**Calculated lattice parameter c, linear thermal expansion coefficient at 300 K and Debye temperature of crystals of space group R3 that contain hydrogen**

VASP 6.6.1 calculations with PBEsol supplied the lattice parameter c, linear thermal expansion coefficient at 300 K and Debye temperature of the 10 crystals of space group R3 that contain hydrogen tabulated below.

\begin{tabular}{lrrr}
\hline
crystal & c (Å) & linear thermal expansion at 300 K (×10⁻⁶/K) & elastic Debye temperature (K) \\
\hline
BaSr2Al3Ge3H3 & 14.80 & 13.48 & 374.20 \\
Ca3Ga3GeSn2H3 & 14.32 & 16.87 & 340.66 \\
Ba3Al3SiGe2H3 & 15.26 & 12.20 & 359.43 \\
Sr3Ga3Si2GeH3 & 14.57 & 13.76 & 387.47 \\
Ba3Al3Si2GeH3 & 15.24 & 11.80 & 373.65 \\
Ba2SrAl3Ge3H3 & 15.05 & 12.99 & 358.80 \\
Ba2SrAl3Si3H3 & 14.97 & 11.92 & 406.48 \\
BaSr2Al3Si3H3 & 14.70 & 12.47 & 427.47 \\
Ca3Ga3Ge2SnH3 & 14.17 & 16.38 & 365.84 \\
Sr3Ga3SiGe2H3 & 14.59 & 14.10 & 370.72 \\
\hline
\end{tabular}

- Crystals with a larger lattice parameter c tend to have a smaller linear thermal expansion coefficient at 300 K.
- BaSr2Al3Ge3H3 runs against this tendency: its lattice parameter c of 14.80 Å is larger than that of BaSr2Al3Si3H3 (14.70 Å), yet its linear thermal expansion coefficient at 300 K, 13.48 ×10⁻⁶/K, is larger than the 12.47 ×10⁻⁶/K of BaSr2Al3Si3H3.
- Ba3Al3SiGe2H3 shows the largest lattice parameter c in the table (15.26 Å), while Ca3Ga3Ge2SnH3 shows the smallest (14.17 Å).
- Among the 4 crystals that contain gallium, the lattice parameter c averages 14.41 Å. The remaining crystals average 15.00 Å.